Computed volume per atom and effective electron mass for a set of crystals that contain strontium

Calculations with PBEsol in the unnamed plane-wave code provided the volume per atom and effective electron mass of 18 crystals that contain strontium, which are presented in the following table. It should be added that the mean atomic mass follows from the formula alone and is not an outcome of the calculations.

| crystal | structure | volume per atom (Å³) | mean atomic mass (u) | electron mass (mₑ) |
|---|---|---|---|---|
| SrSc2ZrO6 | P4/mmm | 12.4 | 36 | 0.76 |
| SrTiGeO5 | P2_1/c | 12.7 | 36 | 1.04 |
| SrCaZr2O6 | I-42m | 13.3 | 41 | 0.91 |
| SrCaHf2O6 | P4/mmm | 13.7 | 58 | 0.48 |
| Sr2CaHf3O9 | P4/mmm | 13.7 | 60 | 0.47 |
| Sr2ZrSnO6 | Amm2 | 13.7 | 48 | 0.32 |
| Sr3TaIn3Si2O14 | P321 | 14.3 | 46 | 0.46 |
| SrCu4PbO4 | I-4m2 | 14.5 | 61 | 0.74 |
| SrCa3Nb2O9 | P-3m1 | 14.8 | 36 | 0.73 |
| Sr2MgS3 | P-3m1 | 23.3 | 49 | 0.42 |
| BaNa3Sr2P3 | Amm2 | 25.6 | 53 | 0.37 |
| SrCd2AsP | P4mm | 27.0 | 84 | 0.23 |
| Sr2Ca2BiSbO | I4mm | 27.4 | 86 | 0.16 |
| SrCl2 | fluorite | 27.5 | 53 | 0.38 |
| Sr2Ca2Bi2O | Imm2 | 28.6 | 98 | 0.20 |
| SrCaMg4Sb4 | P2/m | 28.7 | 71 | 0.29 |
| SrAgAs | P4_2/mmc | 30.8 | 90 | 0.16 |
| RbSr2AsBr2 | P-6m2 | 34.2 | 83 | 0.21 |

Of the crystals in the table, 3 contain arsenic. Their effective electron mass averages 0.20 mₑ, against 0.52 mₑ for the others. An inverse relation between effective electron mass and volume per atom is apparent. Crystals whose effective electron mass is larger generally have a smaller volume per atom, though not in every case. SrCa3Nb2O9 and Sr2ZrSnO6 go against this tendency. SrCa3Nb2O9 has the larger effective electron mass of the two (0.73 mₑ against 0.32 mₑ). Yet its volume per atom is larger: 14.8 Å³ against 13.7 Å³.